Crystals that contain boron: calculated minimum direct gaps

We computed the minimum direct gaps of 10 crystals that contain boron with G0W0@PBEsol in VASP. The values are listed below. The geometries entering these calculations come from a prior relaxation with PBE. The mean atomic mass in the table is not a result of the calculations. It follows directly from the chemical formula.

| crystal | mean atomic mass (u) | minimum direct gap (eV) |
|---|---|---|
| BN (wurtzite) | 12.41 | 10.2 |
| MgB2C2 (P-3m1) | 13.99 | 3.7 |
| AlB3N4 (P-43m) | 14.43 | 5.1 |
| NaBF4 (Cmcm) | 18.30 | 12.9 |
| Al3BN4 (P-43m) | 18.47 | 4.7 |
| B4P3N (P-43m) | 18.77 | 1.3 |
| ScBN2 (P3m1) | 20.95 | 3.7 |
| InBN2 (P3m1) | 38.41 | 0.8 |
| BAs (wurtzite) | 42.87 | 2.8 |
| GaB2As3 (Imm2) | 52.68 | 1.4 |

In most cases, a larger minimum direct gap goes together with a lower mean atomic mass. NaBF4 is an exception to this trend: its minimum direct gap is larger than that of MgB2C2 (12.9 eV against 3.7 eV), yet its mean atomic mass is higher (18.30 u against 13.99 u). The tendency is broken again by BAs and B4P3N. For BAs we find a larger minimum direct gap than for B4P3N, namely 2.8 eV against 1.3 eV, and yet a mean atomic mass of 42.87 u, which is higher than the 18.77 u found for B4P3N. The largest minimum direct gap in the table belongs to NaBF4, with 12.9 eV, and the smallest minimum direct gap to InBN2, with 0.8 eV.